# The defect formation energy and outward shift of the neighbours of point defects in crystals that contain indium

The table below lists the defect formation energy and outward shift of the neighbours of 9 point defects in crystals that contain indium, all calculated with MACE-MPA-0 in MACE.

```json
[
  {"crystal": "ScInN2", "crystal structure": "R-3m", "defect": "In-on-Sc antisite, cell of 28 atoms", "defect formation energy (eV)": 4.478, "mean outward shift of neighbours (Å)": 0.048},
  {"crystal": "InBiBr6", "crystal structure": "–", "defect": "Bi vacancy, sheet, cell of 31 atoms", "defect formation energy (eV)": 4.257, "mean outward shift of neighbours (Å)": 0.113},
  {"crystal": "AlInP2", "crystal structure": "R3m", "defect": "Al vacancy (site 2 of 4), cell of 47 atoms", "defect formation energy (eV)": 3.790, "mean outward shift of neighbours (Å)": -0.056},
  {"crystal": "InTe", "crystal structure": "–", "defect": "Te vacancy, sheet, cell of 35 atoms", "defect formation energy (eV)": 2.012, "mean outward shift of neighbours (Å)": -0.388},
  {"crystal": "Al3InP4", "crystal structure": "I-42m", "defect": "In-on-Al antisite (site 2 of 2), cell of 32 atoms", "defect formation energy (eV)": 0.958, "mean outward shift of neighbours (Å)": 0.138},
  {"crystal": "In2SbP", "crystal structure": "P3m1", "defect": "In-on-Sb antisite (site 2 of 2), cell of 32 atoms", "defect formation energy (eV)": 0.907, "mean outward shift of neighbours (Å)": -0.042},
  {"crystal": "Ga2InAu2", "crystal structure": "P6_3/mmc", "defect": "Au-on-In antisite, cell of 30 atoms", "defect formation energy (eV)": 0.550, "mean outward shift of neighbours (Å)": 0.002},
  {"crystal": "YSc2InN4", "crystal structure": "I-4m2", "defect": "Y-on-Sc antisite (site 2 of 2), +2.25% biaxial strain in the (001) plane, cell of 32 atoms", "defect formation energy (eV)": 0.452, "mean outward shift of neighbours (Å)": 0.065},
  {"crystal": "MgIn4CdO8", "crystal structure": "F-43m", "defect": "Mg-on-In antisite, cell of 28 atoms", "defect formation energy (eV)": -1.313, "mean outward shift of neighbours (Å)": -0.039}
]
```

One looks in vain here for a clear link between the outward shift of the neighbours and the defect formation energy. Of all the crystals in the table, the In-on-Al antisite in Al3InP4 has the largest outward shift of the neighbours, 0.138 Å, and the Te vacancy in InTe the smallest, -0.388 Å.